**Table of maximum zone-centre phonon frequency without LO shift, mean nearest-neighbour distance, density and minimum optical phonon frequency for crystals that contain boron**

I used UPET with PET-OMat-S to calculate the maximum zone-centre phonon frequency without LO shift, mean nearest-neighbour distance, density and minimum optical phonon frequency for 17 crystals that contain boron. The table gives the values I obtained.

| crystal | structure | max. phonon at Γ, no LO shift (cm⁻¹) | mean nearest-neighbour distance (Å) | density (g/cm³) | min. optical phonon at Γ (cm⁻¹) |
|---|---|---|---|---|---|
| InBAsP | R3m | 692.04 | 2.16 | 4.83 | 77.40 |
| CoNiB2 | I-4m2 | 741.32 | 1.94 | 7.29 | 154.47 |
| LaAu2B2 | I4/mmm | 794.17 | 2.30 | 11.44 | -28.55 |
| AlIn2B3N6 | P31m | 1087.14 | 1.69 | 5.21 | -150.33 |
| Al2MoB2 | Imm2 | 841.79 | 2.03 | 4.51 | 163.32 |
| FeNi3B4 | Pm | 769.04 | 1.95 | 7.15 | 182.59 |
| AlBP2 | P-4m2 | 670.09 | 2.13 | 2.58 | 201.52 |
| GaB2Sb2As | P3m1 | 607.70 | 2.27 | 5.68 | 55.25 |
| AlBBiAs | P3m1 | 673.49 | 2.30 | 6.29 | 42.39 |
| MnWB2 | Amm2 | 732.49 | 2.04 | 11.35 | 202.03 |
| ZrCr3B2 | P6/mmm | 722.48 | 2.28 | 6.52 | 155.61 |
| Fe2CoPdB2 | Pma2 | 488.75 | 2.17 | 8.48 | -161.42 |
| Al2GaBN4 | I-42m | 775.31 | 1.73 | 4.13 | 265.79 |
| Y2ScBN4 | Pmm2 | 991.40 | 1.94 | 4.30 | -578.58 |
| Ti4BS2N | P-3m1 | 608.22 | 2.26 | 4.57 | 142.17 |
| ZnGeB2C | Pmn2_1 | 1187.96 | 1.88 | 4.51 | 44.45 |
| Fe2CoNiB4 | Pm | 756.28 | 1.96 | 7.17 | 190.93 |

I also checked whether the mean nearest-neighbour distance depends on the minimum optical phonon frequency, but the values in the table show no clear link. I split the table into the 4 crystals that contain nitrogen and the rest. The first group has a mean minimum optical phonon frequency of -80.24 cm⁻¹, the second one of 98.46 cm⁻¹. Some frequencies in the table are negative. These are imaginary frequencies, and they show that the structure is not stable as it is.